# Crystals that contain oxygen with their computed minimum direct gaps

Listed are 10 crystals that contain oxygen together with their minimum direct gaps. The numbers come from calculations with LDA, run in VASP. The geometries used here come from an earlier relaxation with r2SCAN, not with the method that produced the tabulated values. The mean atomic mass column is derived from the formula and is not a computed property.

| crystal | structure | mean atomic mass (u) | minimum direct gap (eV) |
|---|---|---|---|
| HfWO5 | I4mm | 63.19 | 1.442 |
| Hf2N2O | C2/c | 80.20 | 2.001 |
| Sc3Si2N3O4 | I-4m2 | 24.75 | 2.159 |
| Rb4SiO4 | P-1 | 48.22 | 2.518 |
| La2Ti2O7 | Fd-3m | 44.14 | 2.754 |
| TaAlO4 | Cmc2_1 | 45.32 | 3.220 |
| Na2CO3 | C2/m | 17.66 | 3.905 |
| Ca2SiO4 | P-3m1 | 24.61 | 4.068 |
| YClO | P4/nmm | 46.79 | 4.899 |
| SiO2 | I4_1/amd | 20.03 | 6.988 |

The largest minimum direct gap in the table belongs to SiO2, at 6.988 eV. At the other end, HfWO5 has the smallest minimum direct gap, at 1.442 eV. The minimum direct gap mostly runs against the mean atomic mass. Crystals whose mean atomic mass is higher generally show a smaller minimum direct gap. The trend does not hold for YClO compared with Sc3Si2N3O4. Although YClO has the higher mean atomic mass, 46.79 u against 24.75 u, its minimum direct gap of 4.899 eV is larger than the 2.159 eV of Sc3Si2N3O4.